Below, 8 point defects in crystals that contain selenium with their change in volume per atom and distance to the site's neighbours, each value calculated at the r2SCAN+rVV10 level in VASP.

```json
[
  {"crystal": "Se", "crystal structure": "P3_121", "defect": "11.1% Cu", "change in volume (%)": -11.870, "mean distance to neighbours (Å)": 2.4093},
  {"crystal": "Se5S", "crystal structure": "P1", "defect": "10% Sb", "change in volume (%)": -0.167, "mean distance to neighbours (Å)": 2.6455},
  {"crystal": "ZrSe2", "crystal structure": "CdI2 type", "defect": "Te-doped, cell of 27 atoms", "change in volume (%)": 1.152, "mean distance to neighbours (Å)": 2.7642},
  {"crystal": "PtSeS", "crystal structure": "P3m1", "defect": "8.33% P", "change in volume (%)": -2.437, "mean distance to neighbours (Å)": 2.3839},
  {"crystal": "Pt2Se3S", "crystal structure": "P3m1", "defect": "16.7% Br", "change in volume (%)": 0.679, "mean distance to neighbours (Å)": 2.7229},
  {"crystal": "Ge3SnTeSe3", "crystal structure": "Pm", "defect": "8.33% Sb", "change in volume (%)": -0.019, "mean distance to neighbours (Å)": 2.7267},
  {"crystal": "SnSeS", "crystal structure": "P3m1", "defect": "Mo-doped, cell of 24 atoms", "change in volume (%)": -1.824, "mean distance to neighbours (Å)": 2.4554},
  {"crystal": "PtSe2", "crystal structure": "CdI2 type", "defect": "Ru-doped, cell of 27 atoms", "change in volume (%)": -3.556, "mean distance to neighbours (Å)": 2.4838}
]
```

- Crystals with a larger distance to the site's neighbours tend to have a larger change in volume per atom as well, though not without exceptions.
- Se with 11.1% Cu and PtSeS with 8.33% P do not fit the tendency. The distance to the site's neighbours of Se with 11.1% Cu is larger (2.4093 Å against 2.3839 Å), while its change in volume per atom is smaller (-11.870 % against -2.437 %).
- Of all entries, Te-doped ZrSe2 has the largest distance to the site's neighbours, at 2.7642 Å. PtSeS with 8.33% P has the smallest, at 2.3839 Å.